### Calculated formation energy, minimum optical phonon frequency and mean nearest-neighbour distance for crystals of space group Pa-3

I calculated the formation energy, minimum optical phonon frequency and mean nearest-neighbour distance of 15 crystals of space group Pa-3 with PET-OMAD-S, using UPET 0.3.1, and the table lists the results.

```json
[
  {"crystal": "CuS2", "formation energy (eV/atom)": -0.20, "min. optical phonon at Γ (cm⁻¹)": 101.6, "mean nearest-neighbour distance (Å)": 2.160},
  {"crystal": "PdS2", "formation energy (eV/atom)": -0.31, "min. optical phonon at Γ (cm⁻¹)": 87.6, "mean nearest-neighbour distance (Å)": 2.196},
  {"crystal": "RuS2", "formation energy (eV/atom)": -0.71, "min. optical phonon at Γ (cm⁻¹)": 172.6, "mean nearest-neighbour distance (Å)": 2.242},
  {"crystal": "PtP2", "formation energy (eV/atom)": -0.78, "min. optical phonon at Γ (cm⁻¹)": 115.0, "mean nearest-neighbour distance (Å)": 2.255},
  {"crystal": "GaAs", "formation energy (eV/atom)": -0.19, "min. optical phonon at Γ (cm⁻¹)": 67.5, "mean nearest-neighbour distance (Å)": 2.431},
  {"crystal": "PtAs2", "formation energy (eV/atom)": -0.52, "min. optical phonon at Γ (cm⁻¹)": 98.6, "mean nearest-neighbour distance (Å)": 2.451},
  {"crystal": "PdAs2", "formation energy (eV/atom)": -0.34, "min. optical phonon at Γ (cm⁻¹)": 92.5, "mean nearest-neighbour distance (Å)": 2.457},
  {"crystal": "PdSe2", "formation energy (eV/atom)": -0.30, "min. optical phonon at Γ (cm⁻¹)": 54.4, "mean nearest-neighbour distance (Å)": 2.487},
  {"crystal": "RuTe2", "formation energy (eV/atom)": -0.32, "min. optical phonon at Γ (cm⁻¹)": 90.9, "mean nearest-neighbour distance (Å)": 2.646},
  {"crystal": "PdSb2", "formation energy (eV/atom)": -0.37, "min. optical phonon at Γ (cm⁻¹)": 65.9, "mean nearest-neighbour distance (Å)": 2.676},
  {"crystal": "PtSb2", "formation energy (eV/atom)": -0.49, "min. optical phonon at Γ (cm⁻¹)": 70.3, "mean nearest-neighbour distance (Å)": 2.678},
  {"crystal": "LiSb2", "formation energy (eV/atom)": 0.05, "min. optical phonon at Γ (cm⁻¹)": -61.4, "mean nearest-neighbour distance (Å)": 2.684},
  {"crystal": "PdTe2", "formation energy (eV/atom)": -0.30, "min. optical phonon at Γ (cm⁻¹)": 51.1, "mean nearest-neighbour distance (Å)": 2.722},
  {"crystal": "SiSb2", "formation energy (eV/atom)": 0.20, "min. optical phonon at Γ (cm⁻¹)": 48.8, "mean nearest-neighbour distance (Å)": 2.749},
  {"crystal": "AuSb2", "formation energy (eV/atom)": -0.09, "min. optical phonon at Γ (cm⁻¹)": 45.5, "mean nearest-neighbour distance (Å)": 2.766}
]
```

No crystal here exceeds the mean nearest-neighbour distance of AuSb2, which is 2.766 Å, and none falls below that of CuS2, which is 2.160 Å. On the whole, the minimum optical phonon frequency is lower where the mean nearest-neighbour distance is larger. The minimum optical phonon frequency of PtAs2 is higher than that of PdS2 (98.6 cm⁻¹ against 87.6 cm⁻¹), even though PtAs2 has the larger mean nearest-neighbour distance (2.451 Å against 2.196 Å). The mean nearest-neighbour distance hardly differs between PtSb2 (2.678 Å) and LiSb2 (2.684 Å), yet the minimum optical phonon frequency does: 70.3 cm⁻¹ against -61.4 cm⁻¹. In the series PtP2 2.255 Å, PtAs2 2.451 Å, PtSb2 2.678 Å a single element is replaced by the next one down its group each time, and each replacement raises the mean nearest-neighbour distance.

I list imaginary phonon frequencies in the table as negative numbers. Any such entry shows that the structure, as given, is not stable.